# Computed minimum direct gaps for crystals of space group I4/mmm

For 13 crystals of space group I4/mmm, we calculated the minimum direct gaps with PBEsol+D3, using GPAW 26.7.0. The results are collected in the table below. Before the calculations reported here, each structure was relaxed with r2SCAN. The mean atomic mass needs no calculation beyond the formula of each crystal.

```
crystal,mean atomic mass (u),minimum direct gap (eV)
CaC2,21.4,2.287
NaAgO,49.0,1.406
KAgO,54.3,1.643
Na2HgO2,55.7,1.775
Na2HgS2,62.1,1.803
RbAgO,69.8,1.458
Na2HgSe2,80.9,1.342
CsAgO,85.6,1.411
Sr4Sb2O,87.1,1.091
CsAuCl3,87.2,0.725
Sr4Bi2O,112.1,1.010
CsAuBr3,113.9,0.626
CsAuI3,142.1,0.743
```

On the whole, the minimum direct gap falls as the mean atomic mass rises. One exception is given by Na2HgS2 and NaAgO: the mean atomic mass is higher for Na2HgS2 (62.1 u) than for NaAgO (49.0 u), while the minimum direct gap is larger for Na2HgS2 (1.803 eV) than for NaAgO (1.406 eV). Of all the entries, CaC2 reaches the largest minimum direct gap (2.287 eV), while CsAuBr3 has the smallest minimum direct gap (0.626 eV). Going down the group in the series NaAgO 1.406 eV, KAgO 1.643 eV, RbAgO 1.458 eV, CsAgO 1.411 eV, the minimum direct gap does not change in one direction throughout.